### Calculated electron–phonon coupling constant, mean nearest-neighbour distance and c-axis phonon-limited resistivity at 300 K for crystals of space group I4/mcm

Calculated with PBEsol in the unnamed plane-wave code, the electron–phonon coupling constant, mean nearest-neighbour distance and c-axis phonon-limited resistivity at 300 K of 6 crystals of space group I4/mcm are collected in the table below.

```
crystal,electron–phonon coupling λ,mean nearest-neighbour distance (Å),c-axis phonon-limited resistivity at 300 K (μΩ cm)
Ni2B,0.2,2.11,6.2
Al5Rh,0.4,2.56,34.3
Hf2Al,0.6,2.78,36.1
Al5Co,0.3,2.49,37.3
Al5Ir,0.3,2.56,43.3
Zr2Ni,0.7,2.68,72.3
```

Crystals with a larger mean nearest-neighbour distance mostly have a larger electron–phonon coupling constant as well. The tendency fails for Hf2Al and Zr2Ni. Although Hf2Al has the larger mean nearest-neighbour distance, 2.78 Å against 2.68 Å, its electron–phonon coupling constant of 0.6 is smaller than the 0.7 of Zr2Ni. Hf2Al has the largest mean nearest-neighbour distance, 2.78 Å, while Ni2B has the smallest, 2.11 Å.